### Results for crystals that contain tellurium: density, volume per atom and formation energy

This memo covers 11 crystals that contain tellurium. For each one the table gives density, volume per atom and formation energy, as calculated with SevenNet-l3i5+D3(BJ) in SevenNet. One caveat: not all of these crystals are known to be makeable, and calculations of this kind do not settle that. Some are paper-only.

```
crystal,density (g/cm³),volume per atom (Å³),formation energy (eV/atom)
Mg5TeS4 (I-4m2),2.60,24.148,-1.34
In8Te3Se3S2 (Pm),5.34,31.117,-0.42
MgIn2Te4 (I-4),5.27,34.434,-0.44
In6Te3Se2S (Cm),5.99,29.148,-0.38
MoTeS (R3m),6.98,20.268,-0.57
Mg3Zn3Hg4Te6S4 (Pm),5.74,28.422,-0.46
GaAgTeSe (I2_12_12_1),5.82,27.412,-0.30
CdTe (zinc blende),5.74,34.746,-0.37
NbBiTe4 (Imma),7.13,31.517,-0.22
Bi8Te9 (R-3m),8.18,33.682,-0.22
In6Te4SeS (Cm),6.23,29.121,-0.35
```

Sorting by density mostly sorts by formation energy as well: crystals with a higher density generally show a higher formation energy. MoTeS and CdTe are a case where it does not hold. MoTeS has 6.98 g/cm³ for density and CdTe has 5.74 g/cm³, yet the formation energy of MoTeS is lower, at -0.57 eV/atom against -0.37 eV/atom.

If we split the table, the 3 crystals that contain magnesium come to 4.54 g/cm³ on average for density, and the remaining ones to 6.43 g/cm³. The highest density in the table belongs to Bi8Te9, at 8.18 g/cm³, and the lowest to Mg5TeS4, at 2.60 g/cm³.